Here we collect mean nearest-neighbour distance, maximum atomic spin moment and band gap of 13 crystals of three elements, each value calculated with r2SCAN+D3(BJ) using VASP.

<table>
<tr><th>crystal</th><th>mean nearest-neighbour distance (Å)</th><th>max. spin moment of an atom (μB)</th><th>band gap (eV)</th></tr>
<tr><td>Gd2CuO4 (I4/mmm)</td><td>2.1252</td><td>6.746</td><td>0.0</td></tr>
<tr><td>CuSnO3 (Pmma)</td><td>2.0140</td><td>0.672</td><td>0.0</td></tr>
<tr><td>VP2S6 (R3)</td><td>2.0665</td><td>1.392</td><td>0.0</td></tr>
<tr><td>Al2CuO4 (spinel)</td><td>1.9084</td><td>0.667</td><td>0.0</td></tr>
<tr><td>VClO (Pmmn)</td><td>2.0967</td><td>1.875</td><td>0.2</td></tr>
<tr><td>RbEuCl3 (cubic perovskite)</td><td>3.0105</td><td>6.590</td><td>0.5</td></tr>
<tr><td>CrGeTe3 (R-3)</td><td>2.5834</td><td>3.316</td><td>0.5</td></tr>
<tr><td>CrSiTe3 (R-3)</td><td>2.5199</td><td>3.317</td><td>0.6</td></tr>
<tr><td>MnBi2Te4 (R-3m)</td><td>2.9879</td><td>4.379</td><td>0.8</td></tr>
<tr><td>CuGeO3 (Pmma)</td><td>1.7924</td><td>0.687</td><td>0.9</td></tr>
<tr><td>CuSiO3 (Pmma)</td><td>1.6847</td><td>0.695</td><td>1.3</td></tr>
<tr><td>CuAs2O4 (P4_2/mbc)</td><td>1.8113</td><td>0.674</td><td>1.6</td></tr>
<tr><td>MnC2O6 (P2_1/c)</td><td>1.3507</td><td>2.999</td><td>2.1</td></tr>
</table>

Gd2CuO4 has the largest maximum atomic spin moment in the table, at 6.746 μB, and Al2CuO4 the smallest, at 0.667 μB. The table shows the maximum atomic spin moment mostly following the mean nearest-neighbour distance: larger mean nearest-neighbour distance, larger maximum atomic spin moment. Not every pair follows the pattern. For CuSnO3 and MnC2O6, the mean nearest-neighbour distances are 2.0140 Å and 1.3507 Å, so CuSnO3 has the larger mean nearest-neighbour distance, yet the maximum atomic spin moments are 0.672 μB and 2.999 μB, and the maximum atomic spin moment of CuSnO3 is the smaller one. The 8 crystals that contain oxygen have a mean maximum atomic spin moment of 1.877 μB. The others average 3.799 μB. The mean nearest-neighbour distance hardly separates Gd2CuO4 (2.1252 Å) from VClO (2.0967 Å). The maximum atomic spin moment does, with 6.746 μB against 1.875 μB.